Values of maximum gap near the Fermi level and maximum atomic spin moment in a set of nitrogen-doped crystals that contain oxygen

We calculated the maximum gap near the Fermi level and maximum atomic spin moment of 7 nitrogen-doped crystals that contain oxygen with SCAN, using VASP 6.6.1, and list them in the following table. Lattice parameters and atomic positions were fixed at the values from a PBEsol relaxation.

| crystal | crystal structure | defect | max. gap near the Fermi level (eV) | max. spin moment of an atom (μB) |
|---|---|---|---|---|
| Bi2SO2 | I4/mmm | N-doped, cell of 25 atoms | 1.13 | 0.14 |
| Mg3ZnO4 | Pmm2 | N-doped, cell of 32 atoms | 1.95 | 0.32 |
| ZrO2 | P4_2/nmc | N-doped, cell of 24 atoms | 2.59 | 0.50 |
| La2TaNbO8 | C2 | N-doped, cell of 24 atoms | 2.46 | 0.53 |
| ScInSi2O7 | C2 | N-doped, cell of 33 atoms | 1.87 | 0.57 |
| GeSn3O8 | Pmmm | N-doped, cell of 24 atoms | 1.41 | 0.63 |
| Li2AlFeO4 | Pmn2_1 | N-doped, cell of 32 atoms | 1.31 | 4.04 |

No clear trend connects maximum gap near the Fermi level with maximum atomic spin moment in this set. N-doped Bi2SO2 sits at the bottom of the maximum gap near the Fermi level range with 1.13 eV, and N-doped ZrO2 at the top with 2.59 eV.